Computed elastic constant C11, formation energy and volume per atom for crystals of space group P3m1

For 15 crystals of space group P3m1, elastic constant C11, formation energy and volume per atom were calculated with PET-MAD-S 1.6, using UPET 0.3.1. The results are tabulated below.

```
crystal     C11 (GPa)  formation energy (eV/atom)  volume per atom (Å³)
ZrHfNbN3        363.4                      -1.684                  11.6
Ta2Nb3VN6       553.4                      -1.345                  10.5
Mg2TeS           67.8                      -1.320                  27.8
YAl2Ga3N6       308.3                      -1.054                  12.1
BaSrHgAs2        68.8                      -0.950                  30.8
ZnHgSe2          75.1                      -0.532                  26.1
TaW2MoN4        504.2                      -0.527                  10.2
B2PN            396.9                      -0.311                   8.8
Ga2InSbN2       199.7                      -0.310                  17.2
Hf2TaSi3C6      345.7                      -0.202                  12.8
HfTaAl2         127.6                      -0.053                  18.0
Cd2SiGeN4       190.2                      -0.009                  12.8
Si3Ge2Sn        126.7                       0.084                  23.2
AgIrRuMo        397.4                       0.195                  15.0
GeSn2C          117.8                       0.623                  21.8
```

A larger volume per atom generally goes with a lower elastic constant C11, though not in every case. AgIrRuMo and YAl2Ga3N6 go against this tendency. AgIrRuMo has the larger volume per atom (15.0 Å³ against 12.1 Å³), yet its elastic constant C11 is higher: 397.4 GPa against 308.3 GPa. For the 7 crystals that contain nitrogen, the mean elastic constant C11 comes to 359.4 GPa. The other crystals give 165.9 GPa.